The table below lists the densities of states near the Fermi level of 13 crystals of space group Cmcm, calculated with PBE in GPAW 26.7.0. The crystal structures were relaxed beforehand with PBEsol. The mean atomic mass is not a result of the calculations. It follows directly from the chemical formula.

```
crystal  mean atomic mass (u)  DOS within 0.2 eV of the Fermi level (states/eV per atom)
GeH4                    15.33                                                        0.1
SnH4                    24.55                                                        0.2
NiHS2                   30.96                                                        0.3
CaCuO2                  33.91                                                        0.2
TiSi2                   34.68                                                        0.3
ZrSi2                   49.13                                                        0.2
ScCu                    54.25                                                        0.8
TiCu                    55.71                                                        1.1
Ti3Sn                   65.58                                                        0.9
ScZnPd                  72.25                                                        0.6
NbCu                    78.23                                                        0.8
ScZnAu                 102.44                                                        0.4
CsGe                   102.77                                                        0.6
```

The density of states near the Fermi level is highest for TiCu and lowest for GeH4, at 1.1 states/eV per atom and 0.1 states/eV per atom respectively. The mean atomic mass and the density of states near the Fermi level tend to rise together: where the mean atomic mass is higher, the density of states near the Fermi level is usually higher too. The trend does not hold for every pair. CsGe has the higher mean atomic mass (102.77 u against 55.71 u), yet its density of states near the Fermi level is lower than that of TiCu (0.6 states/eV per atom against 1.1 states/eV per atom).